**Point defects in crystals that contain carbon and their change in volume per atom and substitution energy**

We look at the change in volume per atom and substitution energy of 11 point defects in crystals that contain carbon. The numbers are calculated, not measured. The method is PET-MAD-S 1.6, and the program is UPET.

| crystal | crystal structure | defect | change in volume (%) | substitution energy (eV) |
|---|---|---|---|---|
| TiSiC2 | P6_3mc | In-doped, cell of 32 atoms | 2.62 | 2.974 |
| Si5SnC6 | P3m1 | B-doped, cell of 36 atoms | 1.39 | 1.883 |
| TaNb2CN2 | P3m1 | Cl-doped, cell of 24 atoms | 2.58 | 1.629 |
| Si4SnC5 | Cm | B-doped, cell of 30 atoms | 1.52 | 1.423 |
| Si3Ge2C | P3m1 | Sb-doped, cell of 24 atoms | 2.45 | 1.305 |
| Ti2CN | P4/mmm | V-doped, cell of 32 atoms | −0.72 | 1.209 |
| SiGe2C3 | Cm | In-doped, cell of 36 atoms | 1.93 | 1.151 |
| Hf4CN3 | Pm-3m | B-doped, cell of 32 atoms | 0.87 | 0.826 |
| Ti5WC6 | C2/m | B-doped, cell of 36 atoms | 0.50 | 0.424 |
| Si4Ge3C | P-43m | Al-doped, cell of 32 atoms | 0.54 | −0.200 |
| Si3Ge2SnC2 | P3m1 | Ga-doped, cell of 32 atoms | −1.89 | −0.734 |

A higher substitution energy usually means a larger change in volume per atom in this table. The link is a tendency, not an exact one. Compare B-doped Si5SnC6 with Sb-doped Si3Ge2C. The substitution energy of B-doped Si5SnC6 is higher, 1.883 eV against 1.305 eV. But the change in volume per atom of B-doped Si5SnC6 is smaller, 1.39 % against 2.45 %. The change in volume per atom is largest for In-doped TiSiC2 (2.62 %). It is smallest for Ga-doped Si3Ge2SnC2 (−1.89 %).